This table gathers the formation energy and band gap of 10 crystals of space group Cmc2_1, all computed at the PBEsol level with GPAW.

```
crystal	formation energy (eV/atom)	band gap (eV)
GeSn3C2	0.6906	0.000
In3SbAs2	-0.1505	0.000
MgHg2O3	-1.0508	0.000
Si2Ge3Sn	0.0442	0.156
AlIn2As3	-0.2741	0.389
Ba2CdAs2	-0.9454	0.418
RbKS3	-0.8439	1.254
Ti2SN2	-1.2653	1.348
YAl2N3	-1.4822	2.213
TaInO4	-2.2680	2.321
```

The table points to an inverse tendency: the band gap mostly declines as the formation energy grows. One departure from the rule concerns AlIn2As3 and MgHg2O3. Although AlIn2As3 has the higher formation energy (-0.2741 eV/atom, compared with -1.0508 eV/atom), its band gap of 0.389 eV is larger than the 0.000 eV of MgHg2O3.